# Maximum shift of a host atom and defect formation energy of silicon vacancies in crystals that contain silicon

The table below lists the maximum shift of a host atom and defect formation energy of 12 silicon vacancies in crystals that contain silicon, calculated with PBE in VASP.

| crystal | crystal structure | defect | max. shift of a host atom (Å) | defect formation energy (eV) |
|---|---|---|---|---|
| Si3Ge5Sn2 | R3m | Si vacancy (site 1 of 3), cell of 29 atoms | 2.001 | 0.67 |
| SiGe7 | P3m1 | Si vacancy, cell of 31 atoms | 0.522 | 2.18 |
| Si2Ge | C2/m | Si vacancy (next to 2 Ge and 2 Si), cell of 35 atoms | 0.220 | 3.02 |
| Ti3Co3Si2Ge | P-62m | Si vacancy, cell of 26 atoms | 0.216 | 3.45 |
| Si3Ge3N8 | Pm | Si vacancy (site 2 of 3), cell of 27 atoms | 0.198 | 11.19 |
| ZrTa2Si6 | C222 | Si vacancy (10-fold site), cell of 35 atoms | 0.180 | 2.62 |
| WMo3Si4Ge4 | P4mm | Si vacancy (next to 4 Ge, 5 Mo and 1 Si), cell of 23 atoms | 0.165 | 2.30 |
| Mg4SiGe | R-3m | Si vacancy, +1.6% biaxial strain in the (0001) plane, cell of 23 atoms | 0.089 | 1.92 |
| CoSi | P2_13 | Si vacancy, cell of 31 atoms | 0.087 | 1.33 |
| SiC7 | P-42m | Si vacancy, −1% biaxial strain in the (001) plane, cell of 31 atoms | 0.064 | 7.35 |
| CoNi3Si8 | Cmmm | Si vacancy (next to 4 Ni), cell of 23 atoms | 0.059 | 1.22 |
| TiTaSi2 | R-3m | Si vacancy, cell of 27 atoms | 0.043 | 1.40 |

No clear connection between the defect formation energy and the maximum shift of a host atom can be seen among these crystals. At 11.19 eV, the defect formation energy of the Si vacancy in Si3Ge3N8 is the highest listed here. The lowest value, 0.67 eV, is that of the Si vacancy in Si3Ge5Sn2. The energies listed are for neutral defects, where atoms are exchanged with the pure elements.